Calculated with PBE+D3(BJ) in GPAW, the formation energy and net spin moment per atom of 9 crystals of space group P-3m1 that contain sulfur are collected in the table below. Unlike the other columns, the mean atomic mass comes directly from the formula.

```json
[
  {"crystal": "VSn2S6", "mean atomic mass (u)": 53.4, "formation energy (eV/atom)": -0.62, "net moment per atom (μB)": 0.11},
  {"crystal": "VReS4", "mean atomic mass (u)": 60.9, "formation energy (eV/atom)": -0.71, "net moment per atom (μB)": 0.10},
  {"crystal": "NbReS4", "mean atomic mass (u)": 67.9, "formation energy (eV/atom)": -0.80, "net moment per atom (μB)": 0.07},
  {"crystal": "TiReS4", "mean atomic mass (u)": 60.4, "formation energy (eV/atom)": -0.85, "net moment per atom (μB)": 0.07},
  {"crystal": "V3Se2S4", "mean atomic mass (u)": 48.8, "formation energy (eV/atom)": -0.89, "net moment per atom (μB)": 0.15},
  {"crystal": "V2SeS3", "mean atomic mass (u)": 46.2, "formation energy (eV/atom)": -0.92, "net moment per atom (μB)": 0.27},
  {"crystal": "Nb3VSe4S4", "mean atomic mass (u)": 64.5, "formation energy (eV/atom)": -0.96, "net moment per atom (μB)": 0.06},
  {"crystal": "HfVS4", "mean atomic mass (u)": 59.6, "formation energy (eV/atom)": -1.26, "net moment per atom (μB)": 0.17},
  {"crystal": "Hf3VSe4S4", "mean atomic mass (u)": 85.9, "formation energy (eV/atom)": -1.33, "net moment per atom (μB)": 0.09}
]
```

Net spin moment per atom ranges from 0.06 μB for Nb3VSe4S4 to 0.27 μB for V2SeS3. Crystals with a higher mean atomic mass mostly have a smaller net spin moment per atom. Hf3VSe4S4 and Nb3VSe4S4 go against this tendency. The mean atomic mass of Hf3VSe4S4 is higher (85.9 u against 64.5 u), but its net spin moment per atom is larger (0.09 μB against 0.06 μB). Net spin moment per atom averages 0.08 μB among the 3 crystals that contain rhenium and 0.14 μB among the others. TiReS4 and HfVS4 have nearly the same mean atomic mass (60.4 u and 59.6 u) but clearly different net spin moment per atom, 0.07 μB against 0.17 μB.